Using MACE-MPA-0 in MACE, we computed the bulk modulus, transverse speed of sound, density and longitudinal speed of sound of 19 crystals of three elements. The table summarizes what came out.

<table>
<tr><th>crystal</th><th>structure</th><th>bulk modulus (GPa)</th><th>transverse speed of sound (km/s)</th><th>density (g/cm³)</th><th>longitudinal speed of sound (km/s)</th></tr>
<tr><td>CaMgH4</td><td>P2_1/m</td><td>41.7</td><td>3.622</td><td>1.750</td><td>6.43</td></tr>
<tr><td>Hg5Se2S3</td><td>R3m</td><td>43.8</td><td>1.369</td><td>7.282</td><td>2.91</td></tr>
<tr><td>Cd3Te2S</td><td>I-4m2</td><td>38.6</td><td>1.585</td><td>5.255</td><td>3.27</td></tr>
<tr><td>Li5TaS5</td><td>C2/m</td><td>45.2</td><td>2.795</td><td>3.076</td><td>5.01</td></tr>
<tr><td>Zr2TiN3</td><td>P-3m1</td><td>256.5</td><td>4.435</td><td>6.633</td><td>8.06</td></tr>
<tr><td>Pd4Bi3Sb</td><td>P-6m2</td><td>85.3</td><td>1.496</td><td>10.745</td><td>3.30</td></tr>
<tr><td>HfNi2Si</td><td>Pmma</td><td>174.3</td><td>2.688</td><td>9.905</td><td>5.22</td></tr>
<tr><td>HfTa3C4</td><td>C2/m</td><td>357.7</td><td>4.039</td><td>13.966</td><td>6.88</td></tr>
<tr><td>ZrMoN2</td><td>P6_3/mmc</td><td>329.6</td><td>4.056</td><td>8.018</td><td>7.94</td></tr>
<tr><td>TiTa5Ru6</td><td>P2/m</td><td>241.9</td><td>2.597</td><td>13.644</td><td>5.17</td></tr>
<tr><td>Ta5NbC3</td><td>Cm</td><td>286.0</td><td>2.875</td><td>13.679</td><td>5.65</td></tr>
<tr><td>ScPtSb</td><td>half-Heusler</td><td>113.9</td><td>2.323</td><td>9.271</td><td>4.41</td></tr>
<tr><td>NbPtSi</td><td>half-Heusler</td><td>184.4</td><td>1.391</td><td>9.817</td><td>4.62</td></tr>
<tr><td>TiVO4</td><td>P2_12_12_1</td><td>173.9</td><td>4.060</td><td>4.109</td><td>8.02</td></tr>
<tr><td>Hf3Ta2Al3</td><td>P6_3/mcm</td><td>138.3</td><td>2.293</td><td>10.879</td><td>4.44</td></tr>
<tr><td>Al2Pd9Ge</td><td>P4/mmm</td><td>151.1</td><td>2.394</td><td>9.916</td><td>4.78</td></tr>
<tr><td>Al8SbP7</td><td>R3m</td><td>89.0</td><td>3.863</td><td>2.665</td><td>7.30</td></tr>
<tr><td>LuTaN2</td><td>P6_3/mmc</td><td>320.1</td><td>3.788</td><td>13.870</td><td>6.50</td></tr>
<tr><td>NiPdSi2</td><td>Pmn2_1</td><td>159.3</td><td>3.127</td><td>6.814</td><td>6.03</td></tr>
</table>

Sorting by longitudinal speed of sound and by transverse speed of sound gives broadly similar orders, since crystals with a higher longitudinal speed of sound tend to have a higher transverse speed of sound. A counterexample: NbPtSi (longitudinal speed of sound 4.62 km/s, transverse speed of sound 1.391 km/s) and Cd3Te2S (longitudinal speed of sound 3.27 km/s, transverse speed of sound 1.585 km/s). The longitudinal speed of sound of NbPtSi is higher, yet its transverse speed of sound is lower. The mean longitudinal speed of sound is 7.50 km/s among the 3 crystals that contain nitrogen and 5.21 km/s among those that do not.